# Log entry, films that contain sulfur: mean nearest-neighbour distance, density of states near the Fermi level, work function and band gap

What follows are 6 films that contain sulfur with their mean nearest-neighbour distance, density of states near the Fermi level, work function and band gap. Every value comes from our own LDA calculations in Quantum ESPRESSO 7.5.

```
crystal       crystal structure                    film  mean nearest-neighbour distance (Å)  DOS within 0.2 eV of the Fermi level (states/eV per atom)  work function (eV)  band gap (eV)
MnS(110)              rock salt                   6.8 Å                               2.2995                                                       0.89               4.599          0.000
PdS2(010)                  Pbca                   8.4 Å                               2.1373                                                       0.34               5.169          0.000
ZrS(001)                 P4/nmm                   5.4 Å                               2.5680                                                       0.68               3.441          0.000
WMoC2S2(010)                 Cm                   5.6 Å                               1.8944                                                       0.48               5.516          0.000
V5S2O8(100)                   –  11 Å, S at the surface                               1.8825                                                       0.67               5.806          0.000
Mn3SeS2(010)               Immm                   7.3 Å                               2.3207                                                       0.89               4.195          0.000
```

If one crystal has a greater mean nearest-neighbour distance than another here, it has a smaller work function, in every case. The largest mean nearest-neighbour distance belongs to ZrS(001), with 2.5680 Å, and the smallest mean nearest-neighbour distance to V5S2O8(100), with 1.8825 Å.